**Table of band gap and effective electron mass for crystals that contain thallium**

We calculated the band gap and effective electron mass of 6 crystals that contain thallium. The method was LDA, and the program was GPAW. The structures used here come from an earlier relaxation with r2SCAN. Note one point about the mean atomic mass. It is taken from the formula, not calculated.

| crystal | structure | mean atomic mass (u) | band gap (eV) | electron mass (mₑ) |
|---|---|---|---|---|
| CsScTl2F6 | I4/m | 70.1 | 3.9 | 0.5 |
| TaTl3O4 | I-43m | 107.3 | 2.4 | 0.5 |
| NaTl2RhF6 | Fm-3m | 64.9 | 1.5 | 0.8 |
| Tl3BiSe3 | R3m | 151.3 | 0.9 | 0.4 |
| Tl2SnAs2S6 | P-3 | 79.1 | 0.8 | 0.4 |
| Ba2TlPCl2 | P-6m2 | 96.8 | 0.5 | 0.3 |

The table shows a trend. When the effective electron mass is larger, the band gap is mostly larger too. CsScTl2F6 and NaTl2RhF6 are a counterexample. With 0.8 mₑ against 0.5 mₑ, NaTl2RhF6 has the larger effective electron mass. But its band gap is smaller: 1.5 eV, against 3.9 eV for CsScTl2F6.